### The minimum direct gap and density of crystals that contain tantalum from calculation

Table 1 lists the minimum direct gap and density of 6 crystals that contain tantalum. I calculated all values with r2SCAN+rVV10 in the unnamed code.

\begin{tabular}{lrrr}
\hline
crystal & structure & minimum direct gap (eV) & density (g/cm³) \\
\hline
KNaTaNbO6 & R3 & 2.739 & 5.769 \\
Ba2TaInO6 & P4/mmm & 2.377 & 7.750 \\
Ta2O5 & Pmmn & 3.467 & 7.632 \\
TaCu3S4 & P-43m & 2.502 & 5.135 \\
TaVO5 & P2\_1/m & 2.109 & 5.788 \\
TaInPb2O6 & P4/mmm & 2.733 & 9.774 \\
\hline
\end{tabular}

In this table I find no clear relation between the density and the minimum direct gap. In this set, the density is highest for TaInPb2O6 and lowest for TaCu3S4, at 9.774 g/cm³ and 5.135 g/cm³ respectively. A similar density does not imply a similar minimum direct gap here. The density of KNaTaNbO6 is 5.769 g/cm³ and that of TaVO5 is 5.788 g/cm³, but their minimum direct gaps are 2.739 eV and 2.109 eV.